# A table of density of states near the Fermi level and Fermi velocity for elemental crystals

For 16 elemental crystals, the density of states near the Fermi level and Fermi velocity were calculated with TPSS, using Quantum ESPRESSO 7.5. The results are gathered in the table below. Before these calculations, the structures had been relaxed with another method, r2SCAN.

| crystal | structure | DOS within 0.2 eV of the Fermi level (states/eV per atom) | mean Fermi velocity (×10⁵ m/s) |
|---|---|---|---|
| W | fcc | 1.31 | 4.723 |
| Ta | fcc | 1.22 | 5.558 |
| Pt | hcp | 1.75 | 3.997 |
| Sc | hcp | 2.01 | 2.288 |
| La | hcp | 1.94 | 3.470 |
| Pt | fcc | 1.79 | 4.265 |
| Ti | hcp | 1.07 | 2.808 |
| Nb | Fddd | 1.14 | 5.318 |
| Ti | fcc | 1.68 | 3.344 |
| Ru | hcp | 0.82 | 6.435 |
| Os | hcp | 0.59 | 7.889 |
| Nb | bcc | 1.55 | 5.533 |
| Ir | fcc | 0.91 | 7.939 |
| Pd | I4/mmm | 1.49 | 4.215 |
| Ta | hcp | 1.29 | 4.660 |
| Re | hcp | 0.84 | 5.468 |

There is a tendency in the table for the density of states near the Fermi level to be lower where the Fermi velocity is higher. Nb (bcc) and Ti (hcp) are one example that goes against this tendency. Nb (bcc) has the higher Fermi velocity (5.533 ×10⁵ m/s against 2.808 ×10⁵ m/s), but its density of states near the Fermi level is higher: 1.55 states/eV per atom against 1.07 states/eV per atom. The density of states near the Fermi level ranges from 0.59 states/eV per atom for Os to 2.01 states/eV per atom for Sc.